# Calculated shear modulus, transverse speed of sound and minimum optical phonon frequency of crystals of space group R3m

For 15 crystals of space group R3m, the table gives the shear modulus, transverse speed of sound and minimum optical phonon frequency as we calculate them with PET-OMAD-S, using UPET.

| crystal | shear modulus (GPa) | transverse speed of sound (km/s) | min. optical phonon at Γ (cm⁻¹) |
|---|---|---|---|
| B5As2PN2 | 86.94 | 4.5 | 102 |
| Al5SbAs4 | 33.00 | 2.9 | 42 |
| Ga3In2Sb5 | 22.53 | 2.0 | 27 |
| Mg2BeCd2Te5 | 13.77 | 1.7 | 20 |
| CdRuBiP | 12.62 | 1.2 | 32 |
| GaCdSbSe | 20.86 | 1.9 | 37 |
| Ga3InSb3P | 25.53 | 2.2 | 46 |
| ZnGa4As4S | 36.54 | 2.7 | 41 |
| Hg2TeSe | 12.30 | 1.2 | 15 |
| MgSnN2 | 56.06 | 3.3 | 122 |
| Hf3VC2N2 | 162.83 | 3.7 | 91 |
| ZnHgSe2 | 19.65 | 1.7 | 31 |
| Lu2Pt2BiSb | 48.92 | 2.0 | 60 |
| ZrHfC | 39.16 | 2.0 | 153 |
| ZnInSbTe | 22.13 | 2.0 | 41 |

In most cases, a higher minimum optical phonon frequency goes with a higher shear modulus. ZrHfC and Hf3VC2N2 go against this tendency: ZrHfC has the higher minimum optical phonon frequency (153 cm⁻¹ against 91 cm⁻¹), yet its shear modulus is lower, 39.16 GPa against 162.83 GPa.